This table gives calculated band gap and volume per atom for 11 crystals of space group P4/mmm that contain chlorine. The method is PBEsol, and the program is VASP. The mean atomic mass in the table follows from the formula alone and needs no calculation.

```
crystal,mean atomic mass (u),band gap (eV),volume per atom (Å³)
Y3ClO4,46,1.44,16.3
Na2HCl,21,3.23,19.3
Na2ScTlCl6,51,0.00,31.6
Cs2NaSbCl6,62,1.06,30.9
Rb2ClF,56,4.77,29.8
CsNaCl2,57,3.73,34.2
NaLiICl,48,4.19,24.7
Cs2InAuCl6,79,0.00,28.5
Cs2ClF,80,4.68,35.2
Cs2CuBiCl6,75,0.00,29.0
K2ClF,33,5.09,25.7
```

As a rule, though not without exceptions, a larger volume per atom goes with a higher mean atomic mass in this table. Na2ScTlCl6 and Cs2InAuCl6 go against the tendency. With 31.6 Å³ against 28.5 Å³, the volume per atom of Na2ScTlCl6 is larger, while its mean atomic mass, 51 u, is lower than that of Cs2InAuCl6, 79 u. CsNaCl2 and Cs2CuBiCl6 also break the trend. The volume per atom of CsNaCl2 is larger (34.2 Å³ vs. 29.0 Å³), but its mean atomic mass is lower (57 u vs. 75 u). Averaged over the 5 crystals that contain caesium, the volume per atom is 31.6 Å³. For the remaining crystals it is 24.6 Å³.